This table collects 6 crystals that contain germanium together with their volume per atom and net spin moment per atom. The values come from calculations with PBE, run in VASP 6.6.1. One column is different from the rest: the mean atomic mass follows from the formula and is not a calculated result.

| crystal | mean atomic mass (u) | volume per atom (Å³) | net moment per atom (μB) |
|---|---|---|---|
| MnFe10Cu4Ge5 (R-3m) | 62 | 11.96 | 0.983 |
| Y3V8MnGe10 (Cm) | 66 | 16.06 | 0.086 |
| Mn10Si3Ge3 (P-62m) | 53 | 13.02 | 1.558 |
| CoMoGe (P-62m) | 76 | 13.63 | 0.449 |
| Hf6Mn16Ge7 (Fm-3m) | 85 | 14.20 | 0.491 |
| NiIrGe4 (I4/mcm) | 90 | 15.74 | 0.000 |

The net spin moment per atom runs from 0.000 μB for NiIrGe4 up to 1.558 μB for Mn10Si3Ge3. The net spin moment per atom and the volume per atom tend to move in opposite directions: where the net spin moment per atom is larger, the volume per atom is mostly smaller. Here is one case that does not fit: the net spin moment per atom is 0.086 μB for Y3V8MnGe10 and 0.000 μB for NiIrGe4, while the volume per atom is 16.06 Å³ for Y3V8MnGe10 and 15.74 Å³ for NiIrGe4, so Y3V8MnGe10 has the larger volume per atom of the two.